## Computed Young's modulus and elastic constant C33, crystals of space group R-3m

Given: the Young's modulus and elastic constant C33 of 11 crystals of space group R-3m, as calculated with MACE-MPA-0 in MACE 0.3.16.

\begin{tabular}{lrr}
\hline
crystal & Young's modulus (GPa) & C33 (GPa) \\
\hline
Hf4MoN5 & 294 & 367.5 \\
CaAg4As2 & 52 & 69.7 \\
Al6As2C3 & 90 & 211.4 \\
TaNbGa2Fe4 & 261 & 392.9 \\
Li2Mg4CoAu & 69 & 98.7 \\
TiNbO4 & 169 & 268.7 \\
Ca3Zn2O5 & 102 & 237.1 \\
Ge7Se5S2 & 84 & 88.1 \\
Si3Ge & 116 & 163.9 \\
CsPt2S3 & 41 & 46.8 \\
Al2CoB6 & 160 & 313.3 \\
\hline
\end{tabular}

The highest Young's modulus belongs to Hf4MoN5, at 294 GPa, and the lowest Young's modulus to CsPt2S3, at 41 GPa. Crystals with a higher elastic constant C33 mostly have a higher Young's modulus. The tendency does not hold for Al6As2C3 against Si3Ge. With an elastic constant C33 of 211.4 GPa against 163.9 GPa, Al6As2C3 still has a Young's modulus of 90 GPa, which is lower than the 116 GPa of Si3Ge.